Table of change in volume per atom and distance to the site's neighbours: point defects in crystals that contain arsenic

The table below lists the change in volume per atom and distance to the site's neighbours of 10 point defects in crystals that contain arsenic, all calculated with r2SCAN in VASP.

<table>
<tr><th>crystal</th><th>crystal structure</th><th>defect</th><th>change in volume (%)</th><th>mean distance to neighbours (Å)</th></tr>
<tr><td>In4As3P</td><td>R3m</td><td>C-doped, cell of 32 atoms</td><td>−3.4</td><td>2.24</td></tr>
<tr><td>KSnAs</td><td>P6_3mc</td><td>Ga-doped, cell of 24 atoms</td><td>−1.2</td><td>2.53</td></tr>
<tr><td>RbSn2AsBr2</td><td>P-6m2</td><td>S-doped, cell of 24 atoms</td><td>−1.0</td><td>3.24</td></tr>
<tr><td>AlIn2Sb2As</td><td>P3m1</td><td>25% Cd</td><td>−0.5</td><td>2.71</td></tr>
<tr><td>AlGa3InAs5</td><td>Imm2</td><td>10% Si</td><td>−0.4</td><td>2.41</td></tr>
<tr><td>AlGaIn2As4</td><td>R3m</td><td>Si-doped, cell of 32 atoms</td><td>0.4</td><td>2.47</td></tr>
<tr><td>ZnSiAs2</td><td>I-42d</td><td>12.5% Ga</td><td>0.5</td><td>2.44</td></tr>
<tr><td>AlGa2InAs4</td><td>Pm</td><td>Si-doped, cell of 32 atoms</td><td>0.6</td><td>2.42</td></tr>
<tr><td>Al2Ga3As5</td><td>R3m</td><td>Cd-doped, cell of 30 atoms</td><td>1.3</td><td>2.60</td></tr>
<tr><td>AlGa2As2N</td><td>I-4m2</td><td>Pb-doped, cell of 30 atoms</td><td>3.0</td><td>2.50</td></tr>
</table>

Comparing the change in volume per atom with the distance to the site's neighbours across the table reveals no consistent pattern.